### Calculated densities of states near the Fermi level of crystals that contain selenium

We calculate the densities of states near the Fermi level of 12 crystals that contain selenium with LDA, using FLEUR, and collect the results in the table below. Before these calculations, another method, PBE+D3(BJ), relaxed the structures. You do not need a calculation for the mean atomic mass, since the formula already gives it.

| crystal | DOS within 0.2 eV of the Fermi level (states/eV per atom) | mean atomic mass (u) |
|---|---|---|
| InSbSe3 (C2/m) | 0.205 | 94.70 |
| ZrTiSe4 (P2/m) | 0.232 | 75.83 |
| MoSnSe4 (P-6m2) | 0.321 | 88.42 |
| SnSeS (P6_3mc) | 0.403 | 76.58 |
| NbWSeS3 (P3m1) | 0.449 | 75.32 |
| NbMoSe2S2 (P-6m2) | 0.485 | 68.49 |
| TiTaSe2S2 (P-6m2) | 0.511 | 75.15 |
| VGaSe2S2 (P2/m) | 0.582 | 57.12 |
| TaMoTeSe3 (P3m1) | 0.646 | 106.90 |
| ReSeS (P6_3mc) | 0.722 | 99.08 |
| VReSe4 (P-6m2) | 0.891 | 92.17 |
| RuSe2 (P6_3/mmc) | 1.015 | 86.34 |

Knowing the mean atomic mass of a crystal here tells you little about its density of states near the Fermi level. Of all entries, RuSe2 shows the highest density of states near the Fermi level (1.015 states/eV per atom) and InSbSe3 the lowest (0.205 states/eV per atom).